# Calculated mean nearest-neighbour distance, effective hole mass, band gap and formation energy of crystals that contain sodium

What follows is a table of mean nearest-neighbour distance, effective hole mass, band gap and formation energy for 12 crystals that contain sodium, computed with VASP 6.6.1 at the PBE level.

\begin{tabular}{lrrrrr}
\hline
crystal & structure & mean nearest-neighbour distance (Å) & hole mass (mₑ) & band gap (eV) & formation energy (eV/atom) \\
\hline
Na2AuBr2Cl & P3m1 & 2.87 & 1.321 & 1.19 & -1.05 \\
K2NaNb3S9 & P3m1 & 2.49 & 0.686 & 0.51 & -0.93 \\
NaCaIn3P4 & P-43m & 2.67 & 0.210 & 0.51 & -0.34 \\
NaCoO2 & R-3m & 2.05 & 4.346 & 0.88 & -1.33 \\
NaGaSe2 & I4/mcm & 2.65 & 0.638 & 1.60 & -0.84 \\
NaAlAsI & Fmmm & 2.77 & 1.109 & 1.12 & -0.50 \\
Na3Ta2AgSb2O12 & R3 & 2.08 & 2.258 & 2.04 & -1.95 \\
NaPSe2 & C2/m & 2.47 & 1.498 & 0.68 & -0.49 \\
Na2TaNbO6 & C2 & 2.05 & 2.442 & 3.86 & -2.56 \\
NaBr & CsCl type & 3.23 & 1.039 & 2.92 & -1.50 \\
Na2TaSbO6 & R-3 & 2.07 & 2.551 & 2.73 & -2.12 \\
Na4Br3Cl & Pm-3m & 2.97 & 1.107 & 4.27 & -1.69 \\
\hline
\end{tabular}

In general, the formation energy runs against the band gap: where the band gap is larger, the formation energy is usually lower. An example that runs the other way is NaGaSe2, whose band gap of 1.60 eV is larger than the 0.88 eV of NaCoO2, while its formation energy, -0.84 eV/atom, is higher than the -1.33 eV/atom found for NaCoO2.

The same kind of departure appears when NaAlAsI is compared with K2NaNb3S9. The band gap of NaAlAsI is larger, at 1.12 eV versus 0.51 eV, while its formation energy is higher, at -0.50 eV/atom versus -0.93 eV/atom. The formation energy ranges from -2.56 eV/atom for Na2TaNbO6 up to -0.34 eV/atom for NaCaIn3P4. For the 3 crystals that contain tantalum, the mean formation energy comes to -2.21 eV/atom, against -0.96 eV/atom for the other entries.